Calculated density and shortest interatomic distance are given for 14 crystals that contain phosphorus. The calculations were done with PBE in the unnamed plane-wave code. Unlike the other columns, the mean atomic mass is taken from the formula. No calculation is needed for it.

```
crystal     structure  density (g/cm³)  mean atomic mass (u)  shortest distance (Å)
SbP         CsCl type              6.1                  76.4                  2.994
InP         CsCl type              5.9                  72.9                  2.987
BiP       zinc blende              5.8                 120.0                  2.815
NbP         CsCl type              6.8                  61.9                  2.693
InP             Pm-3n              3.7                  72.9                  2.593
InP       zinc blende              4.6                  72.9                  2.581
MoP             P-6m2              7.2                  63.5                  2.461
AlP       zinc blende              2.3                  29.0                  2.385
GaP       zinc blende              4.0                  50.3                  2.384
Si3P4           I-43d              2.6                  29.7                  2.279
ZnSiP2   chalcopyrite              3.3                  38.9                  2.272
LaFePO         P4/nmm              6.1                  60.4                  2.229
BP             P6_422              3.2                  20.9                  2.012
BP        zinc blende              3.0                  20.9                  1.969
```

At the top of the range in shortest interatomic distance stands SbP, with 2.994 Å. At the bottom stands BP (zinc blende), with 1.969 Å. In most cases, a higher mean atomic mass goes with a larger shortest interatomic distance. Exceptions may occur.

Against this tendency, the shortest interatomic distance of LaFePO (2.229 Å) is smaller than that of AlP (2.385 Å), although LaFePO has a higher mean atomic mass (60.4 u against 29.0 u). Averaged over the 3 crystals that contain indium, the shortest interatomic distance is 2.720 Å. Averaged over the others, it is 2.408 Å. Consider BP (zinc blende) 1.969 Å, AlP 2.385 Å, GaP 2.384 Å, InP (zinc blende) 2.581 Å. One element is replaced by the next one down its group. The shortest interatomic distance does not change in one direction.